# Crystals that contain bromine: density, band gap and mean nearest-neighbour distance

We calculated the density, band gap and mean nearest-neighbour distance of 8 crystals that contain bromine with PBE+D3(BJ). The calculations used Quantum ESPRESSO. The table gives the results. The mean atomic mass is not a calculated result. It follows from the formula.

```
crystal	structure	density (g/cm³)	band gap (eV)	mean nearest-neighbour distance (Å)	mean atomic mass (u)
CdGeBr2O2	Pmm2	5.459	0.00	2.20	63
Zn2SbBr	R3m	4.851	0.00	2.60	83
AlAgBr2Cl2	Cm	4.115	2.43	2.46	61
Cd2Br3Cl	Fmm2	4.291	2.45	2.56	83
BiBr3	C2/m	5.259	2.69	2.88	112
ZnCdBr2Cl2	Cm	4.468	3.07	2.56	68
Ca2H2BrCl	P4mm	3.123	3.98	2.50	33
CsBr	rock salt	3.687	4.40	3.63	106
```

Mean atomic mass and mean nearest-neighbour distance mostly rise together. A higher mean atomic mass usually comes with a larger mean nearest-neighbour distance. An exception is CdGeBr2O2. Its mean atomic mass of 63 u is higher than the 33 u of Ca2H2BrCl. Its mean nearest-neighbour distance of 2.20 Å is smaller than the 2.50 Å of Ca2H2BrCl. The mean nearest-neighbour distance ranges from 2.20 Å for CdGeBr2O2 to 3.63 Å for CsBr. PBE+D3(BJ) band gaps are usually lower than experimental ones.